We calculate the distance to the site's neighbours and change in volume per atom of 9 mercury-doped crystals with PBEsol in Quantum ESPRESSO and collect the values in the table below.

```
crystal	crystal structure	defect	mean distance to neighbours (Å)	change in volume (%)
LiNbO3	R3c	Hg-doped, cell of 40 atoms	2.442	3.35
GaInN2	P-4m2	Hg-doped, cell of 32 atoms	2.261	2.45
AlGaInAs3	P3m1	Hg-doped, cell of 24 atoms	2.611	1.34
Cd2TeSe	R3m	Hg-doped, cell of 28 atoms	2.752	0.20
AlCuTe2	P3m1	Hg-doped, cell of 36 atoms	2.851	1.84
BPS4	I-4	Hg-doped, cell of 30 atoms	2.463	5.45
GaInSb2	P3m1	Hg-doped, cell of 36 atoms	2.777	0.63
Al2GaInAs3P	Amm2	Hg-doped, cell of 32 atoms	2.580	1.00
Al2Ga3Sb5	R3m	Hg-doped, cell of 30 atoms	2.745	0.84
```

A larger change in volume per atom tends to go with a smaller distance to the site's neighbours. Compare Hg-doped AlCuTe2 with Hg-doped Al2Ga3Sb5: Hg-doped AlCuTe2 has the larger change in volume per atom (1.84 % versus 0.84 %) but the larger distance to the site's neighbours (2.851 Å versus 2.745 Å).